I calculated the longitudinal speed of sound and elastic constant C33 of 20 crystals of space group R3 with PBEsol in VASP, and the table below lists the results.

| crystal | longitudinal speed of sound (km/s) | C33 (GPa) |
|---|---|---|
| ZrCdAu6Se6 | 1.75 | 39.17 |
| KHgAs3O6 | 3.01 | 57.39 |
| KLiTa2O6 | 4.03 | 39.66 |
| Sc2GaInSe6 | 4.34 | 96.80 |
| MgHf2ZnO6 | 5.61 | 228.42 |
| Sc2GaInS6 | 5.68 | 118.98 |
| CaZn5O6 | 5.76 | 149.42 |
| Hf3Si3N8 | 5.89 | 373.11 |
| AlGa3S6 | 6.03 | 163.92 |
| Na2NbBiO6 | 6.04 | 181.51 |
| Cd2GeSnO6 | 6.07 | 195.11 |
| Sc2AlGaS6 | 6.11 | 121.30 |
| Co3IrSi3Ge | 6.24 | 399.73 |
| AlIn3O6 | 6.47 | 239.47 |
| Sc3BiO6 | 6.52 | 197.84 |
| MgTiZnSnO6 | 6.66 | 222.72 |
| YAlGaInO6 | 6.67 | 199.07 |
| Y2AlGaO6 | 6.77 | 157.95 |
| Mg2HfTiO6 | 6.91 | 240.50 |
| Ti2AlCuO6 | 8.13 | 303.99 |

Co3IrSi3Ge has the highest elastic constant C33 in the table, 399.73 GPa, and ZrCdAu6Se6 the lowest, 39.17 GPa. As a rule, a higher elastic constant C33 goes with a higher longitudinal speed of sound in this table. An exception I find is Hf3Si3N8, whose elastic constant C33 (373.11 GPa) is higher than that of Y2AlGaO6 (157.95 GPa) while its longitudinal speed of sound (5.89 km/s) is lower than that of Y2AlGaO6 (6.77 km/s). Mean elastic constant C33: 280.68 GPa over the 3 crystals that contain hafnium, 169.65 GPa over the rest.

Whether all of these crystals can be made is not something these calculations show. Some of them have only been proposed on paper.